The effective hole mass and minimum direct gap reported here for 8 crystals that contain sodium are calculated values. I obtained them with PW91, as implemented in FLEUR MaX-R8.1, and list them in the table. The structures used here had been relaxed with PBEsol in advance. I obtained the mean atomic mass from the chemical formula alone, not from the calculations.

| crystal | hole mass (mₑ) | minimum direct gap (eV) | mean atomic mass (u) |
|---|---|---|---|
| Na2NbBiO6 (R-3) | 3.94 | 1.6 | 44.4 |
| NaLi2F3 (Immm) | 2.31 | 7.7 | 15.6 |
| Na3In2F5 (I4/mmm) | 1.65 | 2.0 | 39.4 |
| BaNa4S2Cl2 (P4/mmm) | 1.37 | 2.5 | 40.5 |
| NaCl (rock salt) | 1.31 | 5.2 | 29.2 |
| NaMgHBr2 (Pmmm) | 1.21 | 4.0 | 41.6 |
| NaIn2AgS4 (C2/m) | 0.88 | 1.1 | 61.1 |
| NaInSe2 (R-3m) | 0.60 | 1.3 | 73.9 |

On the whole, the minimum direct gap falls as the mean atomic mass rises: where the mean atomic mass is higher, the minimum direct gap is mostly smaller. I find a departure from this tendency in NaMgHBr2 and Na3In2F5. The mean atomic mass is 41.6 u for NaMgHBr2 and 39.4 u for Na3In2F5, so it is higher for NaMgHBr2, yet the minimum direct gap of NaMgHBr2, 4.0 eV, is larger than the 2.0 eV of Na3In2F5.